This table contains calculated values of density of states near the Fermi level and work function for 9 films with (11-20) faces. The calculations used PBE and were carried out in GPAW 26.7.0. The crystal structures were relaxed beforehand with PBEsol.

```
crystal,crystal structure,film,DOS within 0.2 eV of the Fermi level (states/eV per atom),work function (eV)
CoIrSi4(11-20),R-3m,5.8 Å,0.5,4.83
Si3C(11-20),R3m,16.5 Å,0.2,4.58
MoP(11-20),WC type,9.6 Å,0.9,4.53
Co2Cu3Ru(11-20),–,"7 Å, Ru at the surface",1.0,4.48
SiSn(11-20),NiAs type,5.7 Å,0.6,4.38
Al2CoCu3(11-20),R-3m,3.9 Å,0.8,3.98
Mg3Zn2Bi5(11-20),–,"9 Å, Zn at the surface",0.3,3.94
TaNbC(11-20),P3m1,7.8 Å,0.6,3.50
BaSi2(11-20),P6/mmm,12.3 Å,0.4,3.04
```

Of all entries, CoIrSi4(11-20) has the largest work function, 4.83 eV, and BaSi2(11-20) the smallest, 3.04 eV. The values of work function and density of states near the Fermi level in the table are not related in a clear way. A close match in work function between Si3C(11-20) and MoP(11-20) (4.58 eV, 4.53 eV) is accompanied by a clear difference in density of states near the Fermi level (0.2 states/eV per atom, 0.9 states/eV per atom).